The table below collects the calculated transverse speed of sound and bulk modulus of 12 crystals of space group Pm, obtained with PBEsol in VASP 6.6.1.

```
crystal       transverse speed of sound (km/s)  bulk modulus (GPa)
TaNbV2O10                                  3.1              148.30
Ga4As2BrCl                                 1.5               27.76
In3SbAsP                                   2.2               53.01
MgZnCd2S4                                  2.2               63.38
Pb2SeSO6                                   1.7               55.40
Al2GaInSb3As                               2.3               52.47
YGaIn2N4                                   2.8              136.21
Na2Sb2TeSe3                                2.0               36.84
SrCa3Br2N2                                 3.0               57.33
Fe2SeS3                                    4.7              161.65
Al2Ga2PN3                                  4.4              151.73
SiGeSn2O8                                  4.2              219.71
```

At the top of the range in bulk modulus stands SiGeSn2O8 with 219.71 GPa, while Ga4As2BrCl, with 27.76 GPa, sits at the bottom. A higher bulk modulus is, for the most part, accompanied by a higher transverse speed of sound. For Pb2SeSO6, the bulk modulus of 55.40 GPa exceeds the 52.47 GPa of Al2GaInSb3As, yet its transverse speed of sound is lower, 1.7 km/s against 2.3 km/s, contrary to the trend. For the 3 crystals that contain arsenic, the bulk modulus averages 44.41 GPa, whereas the other crystals average 114.51 GPa.